Calculations with LAK in VASP give the mean nearest-neighbour distance, density of states near the Fermi level and density of the 13 crystals that contain indium listed below. The mean atomic mass is not a calculated result. It follows directly from the formula.

```
crystal,mean nearest-neighbour distance (Å),DOS within 0.2 eV of the Fermi level (states/eV per atom),mean atomic mass (u),density (g/cm³)
InTe (rock salt),3.195,0.518,121.21,6.17
MgIn (P4/mmm),3.191,0.370,69.56,4.91
InAu6Sn (P4/mmm),3.052,0.333,176.92,14.30
Li3In2 (R-3m),2.857,0.202,50.09,4.22
InAuPd3Sn (P3m1),2.805,0.407,124.96,11.23
Sc3InB (Pm-3m),2.563,0.862,52.10,4.08
AlIn2Sb2N (I-4m2),2.507,0.143,85.69,5.27
InBSb2 (R3m),2.479,0.126,92.29,5.51
Nb2InC (P6_3/mmc),2.428,0.443,78.16,7.92
V2InC (P6_3/mmc),2.276,0.664,57.18,6.91
InC (wurtzite),2.238,0.719,63.42,5.95
InAsN2 (P-4m2),2.131,0.191,54.44,5.93
AlInO3 (cubic perovskite),1.996,0.142,37.96,6.29
```

Sc3InB has the highest density of states near the Fermi level in the table, 0.862 states/eV per atom, and InBSb2 has the lowest, at 0.126 states/eV per atom. Knowing the mean nearest-neighbour distance of a crystal here says little about its density of states near the Fermi level. Among the 3 crystals that contain carbon, the mean density of states near the Fermi level is 0.609 states/eV per atom. The other crystals give a mean of 0.329 states/eV per atom.